## Elastic constant C13 and volume per atom for a set of crystals of space group P-4m2 that contain sulfur

This table holds 6 crystals of space group P-4m2 that contain sulfur. Each row gives the elastic constant C13 and volume per atom, calculated with SevenNet-0 in SevenNet.

```
crystal  C13 (GPa)  volume per atom (Å³)
Zr3HfS8      79.83                 20.70
LuTaS4       72.54                 19.99
Zn2SeS       53.59                 21.88
MgCdS2       46.95                 24.58
Mg2SeS       42.13                 25.02
Hg2SeS       40.22                 28.93
```

Crystals with a higher elastic constant C13 mostly have a smaller volume per atom. An exception is Zr3HfS8 against LuTaS4: Zr3HfS8 has the higher elastic constant C13 of the two (79.83 GPa against 72.54 GPa), yet its volume per atom of 20.70 Å³ is larger than that of LuTaS4 (19.99 Å³). The mean volume per atom is 25.28 Å³ for the 3 crystals that contain selenium and 21.76 Å³ for all others. At the top of the volume per atom scale stands Hg2SeS, with 28.93 Å³. At the bottom stands LuTaS4, with 19.99 Å³.